The formation energy and band gap listed here for 12 crystals that contain gallium are calculated values. We obtained them with PBE in Quantum ESPRESSO 7.5. The mean atomic mass in the table is not a result of the calculations. It follows directly from the formula.

| crystal | structure | mean atomic mass (u) | formation energy (eV/atom) | band gap (eV) |
|---|---|---|---|---|
| GaSn2N | P6_3/mmc | 80 | 0.337 | 0.000 |
| GaInBiP | R3m | 106 | −0.101 | 0.000 |
| Ga3In2Sb5 | R3m | 105 | −0.127 | 0.000 |
| Ga2InSbP2 | P3m1 | 73 | −0.233 | 0.000 |
| AlGa4SbN6 | P3m1 | 43 | −0.321 | 0.000 |
| GaInTeS | C2 | 86 | −0.350 | 0.655 |
| Al3GaP2N2 | Cmc2_1 | 30 | −0.694 | 0.239 |
| Sc2GaInN4 | P-42m | 41 | −0.856 | 1.536 |
| YScAl2Ga2N6 | Pmm2 | 34 | −0.863 | 1.502 |
| Cs2Ga2SO3 | R-3m | 61 | −1.506 | 1.910 |
| MgGaInO4 | R3m | 39 | −1.964 | 1.957 |
| Sc3GaO6 | Cm | 30 | −3.013 | 3.672 |

The formation energy and the band gap mostly move in opposite directions: a higher formation energy usually comes with a smaller band gap. GaInTeS and Al3GaP2N2 go against this tendency. GaInTeS has the higher formation energy of the two (−0.350 eV/atom against −0.694 eV/atom), yet its band gap (0.655 eV) is larger than that of Al3GaP2N2 (0.239 eV). If you separate the 3 crystals that contain oxygen from the others, their mean band gap is 2.513 eV, against 0.437 eV for the remainder.